Computed density of states near the Fermi level and work function for films that contain tantalum

Here we collect density of states near the Fermi level and work function of 13 films that contain tantalum, each value calculated with PBEsol using SIESTA 5.4.2. We take structures that were relaxed beforehand with PBE, not with the method of these calculations.

| crystal | crystal structure | film | DOS within 0.2 eV of the Fermi level (states/eV per atom) | work function (eV) |
|---|---|---|---|---|
| Ta3CN2(010) | Ama2 | 13.6 Å | 0.4 | 4.46 |
| TaNiSi2(100) | Pmn2_1 | 8.2 Å | 0.4 | 4.37 |
| Ta2NbCN2(010) | Amm2 | 9.2 Å | 0.5 | 4.35 |
| TaNi2(110) | I4/mmm | 6.7 Å | 0.7 | 4.35 |
| Ta2CoMo(110) | Heusler | 8.9 Å | 0.9 | 4.29 |
| TaRuN(100) | P4/nmm | 4.5 Å | 0.9 | 4.05 |
| TaVN2(11-20) | P-6m2 | 8.6 Å | 0.6 | 3.99 |
| TiTaAl4(010) | Amm2 | 3.9 Å | 0.7 | 3.94 |
| TaVC2(110) | P4/mmm | 10.9 Å | 0.5 | 3.83 |
| TiTa2C3(001) | Immm | 18.8 Å | 0.3 | 3.83 |
| TaNb2C3(001) | Immm | 19.0 Å | 0.4 | 3.77 |
| Hf2TaC3(001) | I4/mmm | 20.6 Å | 0.2 | 3.38 |
| Ti2Ta3W5(100) | – | 8 Å, Ti at the surface | 1.3 | 3.05 |

The density of states near the Fermi level spans from 0.2 states/eV per atom for Hf2TaC3(001) to 1.3 states/eV per atom for Ti2Ta3W5(100). The density of states near the Fermi level and the work function vary here without any clear connection.